## Table of densities of states near the Fermi level: crystals that contain silicon

We calculated the densities of states near the Fermi level of 12 crystals that contain silicon with rev-vdW-DF2, using Quantum ESPRESSO. The results are collected in the table. All structures come from a preceding relaxation carried out with PBEsol. The mean atomic mass is given by the formula of each crystal and was not computed.

| crystal | mean atomic mass (u) | DOS within 0.2 eV of the Fermi level (states/eV per atom) |
|---|---|---|
| SiGe2Sn (P3m1) | 73.01 | 0.059 |
| SiSn3 (P3m1) | 96.05 | 0.098 |
| SiGe2Pb (P3m1) | 95.14 | 0.140 |
| WSiGe (I4mm) | 94.85 | 0.165 |
| Si5Ge3Sn2 (R3m) | 59.57 | 0.190 |
| ZrHfMoSi6 (P2) | 59.35 | 0.249 |
| Ni2PdPtSi4 (Pm) | 66.40 | 0.254 |
| ZrTiMoSi6 (P2) | 44.84 | 0.269 |
| ZrVMoSi6 (P2) | 45.18 | 0.365 |
| ZrSiGe2 (P3m1) | 66.14 | 0.452 |
| NbV2WSi4 (Pmm2) | 61.37 | 0.569 |
| ZrNbV2Si4 (Pmm2) | 49.79 | 0.698 |

Of the crystals in the table, ZrNbV2Si4 has the highest density of states near the Fermi level (0.698 states/eV per atom) and SiGe2Sn the lowest (0.059 states/eV per atom). If one sorts the crystals by mean atomic mass, the density of states near the Fermi level mostly moves the other way: a higher mean atomic mass tends to come with a lower density of states near the Fermi level. Compare ZrSiGe2 with ZrHfMoSi6. The mean atomic mass of ZrSiGe2 is higher (66.14 u against 59.35 u), while its density of states near the Fermi level is higher (0.452 states/eV per atom against 0.249 states/eV per atom), contrary to the tendency. Another such case is NbV2WSi4 compared with ZrTiMoSi6. The mean atomic mass of NbV2WSi4, 61.37 u, is higher than the 44.84 u found for ZrTiMoSi6, yet the density of states near the Fermi level of NbV2WSi4 (0.569 states/eV per atom) is higher than that of ZrTiMoSi6 (0.269 states/eV per atom). Averaged over the 3 crystals that contain vanadium, the density of states near the Fermi level is 0.544 states/eV per atom. The remaining crystals give a mean of 0.208 states/eV per atom.